## Crystals that contain gadolinium compared by volume per atom and net spin moment per atom

This table covers 12 crystals that contain gadolinium. It shows volume per atom and net spin moment per atom. Each value is a PBE+U result from VASP 6.6.1.

| crystal | structure | volume per atom (Å³) | net moment per atom (μB) |
|---|---|---|---|
| Gd4S3Br6 | C2/c | 27.3 | 0.00 |
| Gd2CdAu2 | P4/mbm | 24.6 | 3.05 |
| GdMnIn4 | Cmcm | 23.9 | 0.69 |
| GdLu4In4Pd2 | Pbam | 23.8 | 0.69 |
| Ca3Gd2Al9 | R3m | 22.1 | 0.00 |
| Gd6Zn16Cu7 | I-42m | 17.3 | 0.00 |
| Gd3AlCu8 | P6_3/mmc | 16.9 | 1.87 |
| Gd3Ga2Co6 | Im-3m | 16.2 | 1.53 |
| Gd2Cr15Fe2 | R-3m | 13.7 | 1.00 |
| GdFe4Si2 | P4_2/mnm | 13.6 | 0.45 |
| SrGdMn2O5 | I4/mmm | 13.5 | 0.22 |
| Gd2MgIrO6 | P2_1/c | 12.0 | 1.30 |

Volume per atom and net spin moment per atom do not follow each other in any clear way in this set.